### Table of surface energy and net spin moment per atom: films with (10-11) faces

For 6 films with (10-11) faces, unnamed-code calculations at the PBE level give the surface energy and net spin moment per atom shown below.

| crystal | crystal structure | film | surface energy (J/m²) | net moment per atom (μB) |
|---|---|---|---|---|
| TiNiO3(10-11) | R-3 | 8.4 Å | 1.07 | 0.4 |
| NbFe6Ge6(10-11) | P6/mmm | 3.8 Å | 1.30 | 0.9 |
| NiPd(10-11) | R-3m | 7.0 Å | 1.54 | 0.5 |
| FeCu4(10-11) | R-3m | 8.8 Å | 1.68 | 0.5 |
| Ni2Cu3(10-11) | R-3m | 4.4 Å | 1.88 | 0.2 |
| Ni4Pd(10-11) | R-3m | 6.7 Å | 1.92 | 0.6 |

Net spin moment per atom ranges from 0.2 μB for Ni2Cu3(10-11) to 0.9 μB for NbFe6Ge6(10-11). Sorting by surface energy leaves the net spin moment per atom without a clear pattern.